### Computed values: mean nearest-neighbour distance, surface energy and density of states near the Fermi level of films that contain vanadium

Here we look at 10 films that contain vanadium. For each one, the table gives the mean nearest-neighbour distance, surface energy and density of states near the Fermi level as calculated with PBEsol using the unnamed code.

| crystal | crystal structure | film | mean nearest-neighbour distance (Å) | surface energy (J/m²) | DOS within 0.2 eV of the Fermi level (states/eV per atom) |
|---|---|---|---|---|---|
| ScVSn2(100) | Pmn2_1 | 6.4 Å | 2.657 | 0.877 | 0.712 |
| VW3(010) | Cmmm | 4.4 Å | 2.564 | 3.423 | 1.326 |
| V8Au(110) | I4/mmm | 18.8 Å | 2.525 | 3.276 | 1.227 |
| TiVSi2Ge2(110) | F222 | 6.2 Å | 2.428 | 1.893 | 0.614 |
| NbVSe4(001) | P2_1/c | 11.5 Å | 2.396 | 0.667 | 0.580 |
| V2AlC(10-10) | P6_3/mmc | 10.0 Å | 2.149 | 3.395 | 0.767 |
| TaNb3V2C6(100) | C2/m | 4.6 Å | 2.079 | 3.385 | 0.675 |
| HfVN2(11-20) | P-6m2 | 8.8 Å | 2.034 | 2.339 | 0.548 |
| TiV2C2(11-20) | R-3m | 7.3 Å | 1.958 | 3.557 | 0.675 |
| TaNbVWO8(100) | Imm2 | 10.0 Å | 1.902 | 1.235 | 0.457 |

A quick scan shows that the mean nearest-neighbour distance ranges from 1.902 Å for TaNbVWO8(100) up to 2.657 Å for ScVSn2(100). One trend stands out: when the density of states near the Fermi level is higher, the mean nearest-neighbour distance is in most cases larger too. Exceptions do occur, such as TiV2C2(11-20) compared with NbVSe4(001). With 0.675 states/eV per atom against 0.580 states/eV per atom, TiV2C2(11-20) has the higher density of states near the Fermi level, but its mean nearest-neighbour distance (1.958 Å) is smaller than that of NbVSe4(001) (2.396 Å).